We calculated the defect formation energy and density of states near the Fermi level of 13 point defects in crystals that contain aluminium with PBE, using VASP 6.6.1. The results are collected in the table.

```
crystal,crystal structure,defect,defect formation energy (eV),DOS within 0.4 eV of the Fermi level (states/eV per atom)
Al2Pd3,I4/mmm,"O interstitial, cell of 26 atoms",-1.492,0.333
GaAl3As4,P2/m,"Al-on-Ga antisite, cell of 32 atoms",-0.584,0.311
AlNi,R-3m,"Ni-on-Al antisite, cell of 32 atoms",-0.484,0.567
AlW3Mo2N6,Cm,"Mo vacancy (site 2 of 2), cell of 35 atoms",-0.147,0.347
TiAl2,Cmmm,"Ti-on-Al antisite (site 1 of 3), cell of 36 atoms",-0.048,0.588
Al2Cu,I4/mcm,"Al-on-Cu antisite, cell of 24 atoms",0.306,0.309
AlNiCuAg,F-43m,"Cu vacancy, cell of 31 atoms",0.524,0.433
NaAlGe,P4/nmm,"Na vacancy, cell of 23 atoms",0.836,0.186
Al3In3P2N4,P3m1,"In-on-Al antisite (next to 3 N and 1 P), cell of 36 atoms",0.870,0.098
AlCu3,P4/mmm,"Cu-on-Al antisite, cell of 32 atoms",0.948,0.316
Hf2Al3Cu,R-3m,"Al vacancy, cell of 23 atoms",2.600,0.801
AlMo6Si,Pm-3,"Al vacancy, cell of 31 atoms",3.412,0.479
ZrHfAl4C5,R3m,"Al vacancy (site 1 of 4), cell of 32 atoms",6.080,0.271
```

The Al vacancy in ZrHfAl4C5 came out with the highest defect formation energy, 6.080 eV, while the O interstitial in Al2Pd3 had the lowest defect formation energy, -1.492 eV. In this table, the defect formation energy and the density of states near the Fermi level showed no clear relation to each other. The energies listed are for neutral defects, taking the pure elements as the source and sink of atoms.